## Table of formation energy and density of states near the Fermi level for crystals of space group R3m that contain sulfur

The following table contains the formation energy and density of states near the Fermi level of 12 crystals of space group R3m that contain sulfur. These values were obtained by calculation with PBE, run in GPAW.

```
crystal  formation energy (eV/atom)  DOS within 0.2 eV of the Fermi level (states/eV per atom)
NaVS2                         −1.02                                                       1.06
LuAuSeS                       −0.97                                                       0.03
GaCuS2                        −0.42                                                       0.15
AlAuSeS                       −0.35                                                       0.21
FeAgSO                        −0.34                                                       0.63
GaAuTeS                       −0.23                                                       0.13
InAuTeS                       −0.21                                                       0.08
InAuSeS                       −0.18                                                       0.49
AgRuSO                        −0.18                                                       0.50
GaAuSeS                       −0.17                                                       0.41
HgSnTeS                       −0.16                                                       0.39
CuBiS2                        −0.11                                                       0.44
```

The formation energy and the density of states near the Fermi level did not appear to be related in any clear way for these crystals. Of the crystals in the table, NaVS2 had the highest density of states near the Fermi level, at 1.06 states/eV per atom, and LuAuSeS the lowest, at 0.03 states/eV per atom.